The table below lists the change in volume per atom, distance to the site's neighbours and substitution energy of 14 point defects in crystals that contain silver, all calculated with PET-OMat-S+D3(BJ) in UPET 0.3.1.

| crystal | crystal structure | defect | change in volume (%) | mean distance to neighbours (Å) | substitution energy (eV) |
|---|---|---|---|---|---|
| InAgSe2 | I-42d | Cd-doped, cell of 32 atoms | -0.3 | 2.64 | 0.56 |
| La2AgIrSb2 | R3m | Pb-doped, cell of 24 atoms | 3.4 | 3.21 | 1.55 |
| Cu3AgI4 | P-43m | Zn-doped, cell of 32 atoms | -0.2 | 2.65 | 0.54 |
| AgNO2 | Imm2 | S-doped, cell of 32 atoms | 0.3 | 1.52 | -1.35 |
| Na4AgCl5 | Immm | I-doped, cell of 30 atoms | 3.2 | 2.99 | 1.03 |
| InAgO2 | R-3m | Hg-doped, cell of 28 atoms | 1.4 | 2.35 | 4.15 |
| InCdAgSe3 | Cm | Au-doped, cell of 36 atoms | -0.8 | 2.62 | 1.62 |
| GaAgTe2 | I-42d | Sn-doped, cell of 32 atoms | 1.8 | 2.85 | 0.83 |
| GaAgO2 | Pna2_1 | Zn-doped, cell of 32 atoms | -0.2 | 1.96 | 2.25 |
| Na3AgO | Pm-3m | Cu-doped, cell of 35 atoms | -0.5 | 3.20 | 0.84 |
| Ba2AgAuBi2 | P-6m2 | Pb-doped, cell of 24 atoms | 2.2 | 3.05 | 1.06 |
| CsKGaAgF6 | F-43m | Ba-doped, cell of 40 atoms | -0.9 | 2.90 | -1.94 |
| Rb2AgMoCl6 | Fm-3m | S-doped, cell of 30 atoms | -0.5 | 2.34 | 1.52 |
| Ag3Br2Cl | P-3m1 | Hg-doped, cell of 24 atoms | 1.7 | 2.97 | 0.48 |

The values did not reveal any clear link between the substitution energy and the change in volume per atom. For Sn-doped GaAgTe2 and Cu-doped Na3AgO, the substitution energy was almost the same (0.83 eV and 0.84 eV), while the change in volume per atom was clearly different (1.8 % and -0.5 %). Of the crystals in the table, Hg-doped InAgO2 had the highest substitution energy, at 4.15 eV, and Ba-doped CsKGaAgF6 the lowest substitution energy, at -1.94 eV. All defects were treated as neutral. Their energies were taken relative to the pure elements, with which the atoms were exchanged.